### Point defects in crystals that contain aluminium: maximum atomic spin moment, maximum shift of a host atom, outward shift of the neighbours and defect formation energy

For 14 point defects in crystals that contain aluminium, PBEsol calculations in the unnamed code yield the maximum atomic spin moment, maximum shift of a host atom, outward shift of the neighbours and defect formation energy shown in the table.

| crystal | crystal structure | defect | max. spin moment of an atom (μB) | max. shift of a host atom (Å) | mean outward shift of neighbours (Å) | defect formation energy (eV) |
|---|---|---|---|---|---|---|
| MnAlFeAu | F-43m | Mn vacancy, cell of 31 atoms | 3.1 | 0.094 | −0.067 | 0.9 |
| Li2VAlO4 | Pmmn | V-on-Li antisite, cell of 32 atoms | 1.6 | 0.139 | 0.006 | 2.8 |
| Al2Ga2GeO8 | C2/m | Ga vacancy, cell of 25 atoms | 0.6 | 0.193 | 0.104 | 9.5 |
| Al2CoAg | P4/mmm | Ag vacancy, cell of 31 atoms | 0.5 | 0.061 | −0.043 | 0.6 |
| AlGa3In4N8 | Cm | In vacancy (site 1 of 4), cell of 31 atoms | 0.5 | 0.175 | 0.091 | 6.4 |
| Al2Cd3SnO8 | Cm | Al vacancy (site 2 of 2), cell of 27 atoms | 0.4 | 0.420 | 0.218 | 11.5 |
| AlN | wurtzite | Al vacancy, +1% biaxial strain in the (0001) plane, cell of 35 atoms | 0.4 | 0.206 | 0.201 | 9.6 |
| Al2O3 | R-3c | Al vacancy, cell of 39 atoms | 0.4 | 0.208 | 0.155 | 4.5 |
| Al2GaInO6 | R3 | Al vacancy (site 2 of 2), cell of 39 atoms | 0.3 | 0.360 | 0.213 | 11.0 |
| Ti2NbAlCo8 | Pmm2 | Nb-on-Ti antisite (next to 12 Co, 2 Nb and 2 Ti), cell of 24 atoms | 0.3 | 0.022 | 0.009 | 0.5 |
| LaAlO3 | R-3c | Al vacancy, cell of 39 atoms | 0.2 | 0.130 | 0.090 | 12.4 |
| BaAl2B2O7 | R32 | Ba vacancy, cell of 47 atoms | 0.1 | 0.133 | 0.123 | 10.3 |
| Al4AsP3 | Amm2 | P vacancy (site 2 of 2), cell of 31 atoms | 0.1 | 0.413 | −0.144 | 4.1 |
| AlP | zinc blende | P vacancy, cell of 53 atoms | 0.0 | 0.166 | −0.166 | 4.2 |

The outward shift of the neighbours ranges from −0.166 Å for the P vacancy in AlP up to 0.218 Å for the Al vacancy in Al2Cd3SnO8. A higher defect formation energy usually goes with a larger outward shift of the neighbours in this set.

Compare the P vacancy in AlP and the Nb-on-Ti antisite in Ti2NbAlCo8. The defect formation energy of the P vacancy in AlP is higher, 4.2 eV against 0.5 eV, yet its outward shift of the neighbours of −0.166 Å is smaller than the 0.009 Å of the Nb-on-Ti antisite in Ti2NbAlCo8. Splitting the table, the 7 crystals that contain oxygen give a mean outward shift of the neighbours of 0.130 Å, the remaining ones −0.017 Å.